Computed band gap, electron affinity and ionisation energy for a set of sheets that contain selenium

Each row gives the band gap, electron affinity and ionisation energy of one of 9 sheets that contain selenium, as calculated with LAK in VASP. The crystal structures were relaxed beforehand with PBE+D3(BJ).

```
crystal                            form  band gap (eV)  electron affinity (eV)  ionisation energy (eV)
WSe2                           3 layers            1.3                   3.670                   4.961
MoSe2                          3 layers            1.1                   4.010                   5.131
WMoSe4                         2 layers            1.4                   3.813                   5.174
Bi2TeSe2        turned 180°, Se over Te            1.3                   4.446                   5.706
GaSe      turned 180°, Se over a hollow            2.2                   3.481                   5.731
In2SeS                     single layer            2.3                   3.588                   5.853
HfSe2                      single layer            1.1                   4.815                   5.867
GeSeS                          2 layers            0.4                   5.788                   6.149
SnSe2                          2 layers            1.3                   5.067                   6.317
```

The largest band gap in the table belongs to In2SeS (2.3 eV), the smallest to GeSeS (0.4 eV). Electron affinity and band gap tend to move in opposite directions in this table. Compare SnSe2 with MoSe2: electron affinity 5.067 eV against 4.010 eV, band gap 1.3 eV against 1.1 eV. The electron affinity of SnSe2 is larger, yet its band gap is larger.